Calculation results for crystals that contain aluminium, elastic constant C11, transverse speed of sound, Poisson's ratio and elastic constant C12

Calculations with EAM in LAMMPS gave the elastic constant C11, transverse speed of sound, Poisson's ratio and elastic constant C12 of 8 crystals that contain aluminium. These values are collected in the table.

```
crystal,structure,C11 (GPa),transverse speed of sound (km/s),Poisson's ratio,C12 (GPa)
Al2CoCu2,R3m,124.92,2.251,0.3441,60.5
AlNiCu3,R3m,136.22,1.996,0.3470,62.7
TiAlAg,P3m1,134.56,1.979,0.3777,74.3
Al3Cu,P-3m1,147.76,2.740,0.3463,78.8
AlAg7,Fm-3m,121.00,1.778,0.3611,87.9
AlNi,CsCl type,198.37,3.285,0.3164,143.1
AlCuPt2,P3m1,264.85,1.829,0.3673,162.4
AlCuPt2,I-4m2,261.90,2.058,0.3677,179.8
```

The Poisson's ratio ranges from 0.3164 for AlNi to 0.3777 for TiAlAg. Crystals with a higher Poisson's ratio mostly have a lower transverse speed of sound. TiAlAg and AlAg7 break the tendency. With 0.3777, the Poisson's ratio of TiAlAg is higher than the 0.3611 of AlAg7. Its transverse speed of sound, 1.979 km/s, is higher than the 1.778 km/s of AlAg7. AlNiCu3 and Al3Cu have nearly the same Poisson's ratio, 0.3470 and 0.3463. Their transverse speed of sound differs clearly, 1.996 km/s against 2.740 km/s.